This entry gives density and mean nearest-neighbour distance for 15 crystals of space group I4/mmm. The values come from vdW-DF calculations in SIESTA.

```json
[
  {"crystal": "Hf4TiN5", "density (g/cm³)": 11.762, "mean nearest-neighbour distance (Å)": 2.23},
  {"crystal": "CsK3I2Br2", "density (g/cm³)": 3.026, "mean nearest-neighbour distance (Å)": 3.46},
  {"crystal": "TaAl3", "density (g/cm³)": 6.641, "mean nearest-neighbour distance (Å)": 2.75},
  {"crystal": "Ba2HfO4", "density (g/cm³)": 6.949, "mean nearest-neighbour distance (Å)": 2.29},
  {"crystal": "CsRb3I2Br2", "density (g/cm³)": 3.420, "mean nearest-neighbour distance (Å)": 3.60},
  {"crystal": "Ba2PbO4", "density (g/cm³)": 6.658, "mean nearest-neighbour distance (Å)": 2.34},
  {"crystal": "Sr2AgO4", "density (g/cm³)": 5.189, "mean nearest-neighbour distance (Å)": 2.20},
  {"crystal": "Ti2VN3", "density (g/cm³)": 5.397, "mean nearest-neighbour distance (Å)": 2.09},
  {"crystal": "ZrHf4N5", "density (g/cm³)": 11.945, "mean nearest-neighbour distance (Å)": 2.29},
  {"crystal": "ZrPb2O4", "density (g/cm³)": 8.126, "mean nearest-neighbour distance (Å)": 2.21},
  {"crystal": "Ba2ZrO4", "density (g/cm³)": 5.694, "mean nearest-neighbour distance (Å)": 2.30},
  {"crystal": "Ba2TiO4", "density (g/cm³)": 5.642, "mean nearest-neighbour distance (Å)": 2.26},
  {"crystal": "Hf4NbN5", "density (g/cm³)": 12.209, "mean nearest-neighbour distance (Å)": 2.26},
  {"crystal": "Ba2SnO4", "density (g/cm³)": 6.066, "mean nearest-neighbour distance (Å)": 2.29},
  {"crystal": "Ca2ZrO4", "density (g/cm³)": 3.723, "mean nearest-neighbour distance (Å)": 2.12}
]
```

The density does not follow the mean nearest-neighbour distance in any clear way in these data. For density, the top value is 12.209 g/cm³, for Hf4NbN5. The bottom value is 3.026 g/cm³, for CsK3I2Br2.

The series Ba2TiO4 5.642 g/cm³, Ba2ZrO4 5.694 g/cm³, Ba2HfO4 6.949 g/cm³ replaces one element by the next one down its group. The density increases every time. Split the table by whether the crystals contain hafnium. The 4 that do have a mean density of 10.716 g/cm³. The others average 5.417 g/cm³.